Each row holds one of 12 nickel-doped crystals. The columns give change in volume per atom and substitution energy. The values come from calculations with PBEsol in the unnamed plane-wave code.

```
crystal,crystal structure,defect,change in volume (%),substitution energy (eV)
Fe11Si5,Pm-3m,"Ni-doped, cell of 32 atoms",0.5,0.02
AlCo,CsCl type,"Ni-doped, cell of 32 atoms",0.3,0.08
TiCoMo,Ima2,"Ni-doped, cell of 24 atoms",0.2,-0.01
CaFe2As2,I4/mmm,"Ni-doped, cell of 25 atoms",0.1,-0.16
MgO,rock salt,"Ni-doped, cell of 54 atoms",-0.3,4.31
Y3Pd4,R-3,"Ni-doped, cell of 28 atoms",-0.5,1.12
MnPt8,I4/mmm,"Ni-doped, cell of 27 atoms",-1.0,0.07
MnPd,CsCl type,"Ni-doped, cell of 32 atoms",-1.0,0.56
PdPt3Si4,Pm,"Ni-doped, cell of 32 atoms",-1.1,0.34
Zr3TiPt4Si4,Pm,"Ni-doped, cell of 24 atoms",-1.2,0.67
Ti,hcp,"Ni-doped, cell of 36 atoms",-1.3,-0.10
AlAgTe2,Pm,"Ni-doped, cell of 32 atoms",-1.8,-0.59
```

In this table the substitution energy and the change in volume per atom show no clear relation. Averaged over the 3 crystals that contain platinum, the change in volume per atom is −1.1 %. Averaged over the others, it is −0.4 %. All defects here carry no charge. Atoms are exchanged with the pure elements in the energy reference.